# Crystals that contain barium: minimum direct gaps

The following table contains calculated values of minimum direct gaps for 13 crystals that contain barium. The calculations were carried out in PySCF with HSE06. The structures were not relaxed in these calculations. They had already been relaxed with PBE. Unlike the other values, the mean atomic mass is not a calculated result. It is taken from the formula.

```
crystal                    minimum direct gap (eV)  mean atomic mass (u)
BaCd2P2 (P-3m1)                               1.21                  84.8
BaZrO3 (cubic perovskite)                     4.83                  55.3
BaPbPI (Pmm2)                                 1.31                 125.6
BaS2 (C2/c)                                   2.59                  67.2
BaPbAsI (Pmm2)                                1.27                 136.6
CsBa2AsBr2 (P-6m2)                            1.52                 107.0
BaAg2SnS4 (I222)                              1.64                  75.0
BaTiO3 (Amm2)                                 4.33                  46.6
BaSnO3 (cubic perovskite)                     1.92                  60.8
BaTiO3 (cubic perovskite)                     3.09                  46.6
BaTiO3 (R3m)                                  4.47                  46.6
BaLiAs (P-6m2)                                1.23                  73.1
BaPbTeSe (R3m)                                1.99                 137.8
```

The minimum direct gap ranges from 1.21 eV for BaCd2P2 to 4.83 eV for BaZrO3. A larger minimum direct gap mostly goes with a lower mean atomic mass in this table, but not in every case. Not all crystals follow the trend, as BaPbTeSe and BaLiAs show. The minimum direct gap is larger for BaPbTeSe (1.99 eV versus 1.23 eV), but the mean atomic mass of BaPbTeSe, 137.8 u, is higher than that of BaLiAs, 73.1 u. A mean minimum direct gap of 3.73 eV is found for the 5 crystals that contain oxygen, and one of 1.59 eV for all the others.